For 9 crystals that contain magnesium, the band gaps were calculated with LMBJ in VASP 6.6.1, and the table gathers the results. Before these calculations, the crystal structures were relaxed with r2SCAN. No calculation is behind the mean atomic mass. The formula of each crystal determines it.

```
crystal             band gap (eV)  mean atomic mass (u)
MgAl2O4 (spinel)             7.70                  20.3
SrMg2O3 (Immm)               5.57                  30.7
MgZn3O4 (R-3m)               3.64                  35.6
MgZn3O4 (P-4m2)              3.18                  35.6
SrMgTi2O6 (Fm-3m)            3.04                  30.4
MgCd3O4 (P-4m2)              2.09                  53.2
Mg6Te5Se (C2/m)              1.18                  71.9
MgCu2GeTe4 (I-42m)           0.48                  91.8
MgHg3O4 (P-4m2)              0.22                  86.3
```

No other crystal in the table reaches the band gap of MgAl2O4, 7.70 eV, and none falls below that of MgHg3O4, 0.22 eV. As a rule, though not without exceptions, the band gap is smaller where the mean atomic mass is higher. The rule does not hold for every pair. MgZn3O4 (R-3m) has a higher mean atomic mass than SrMgTi2O6 (35.6 u against 30.4 u), yet a larger band gap (3.64 eV against 3.04 eV). Replacing one element, step by step, by the one below it in the same group lowers the band gap throughout: MgZn3O4 (P-4m2) 3.18 eV, MgCd3O4 2.09 eV, MgHg3O4 0.22 eV.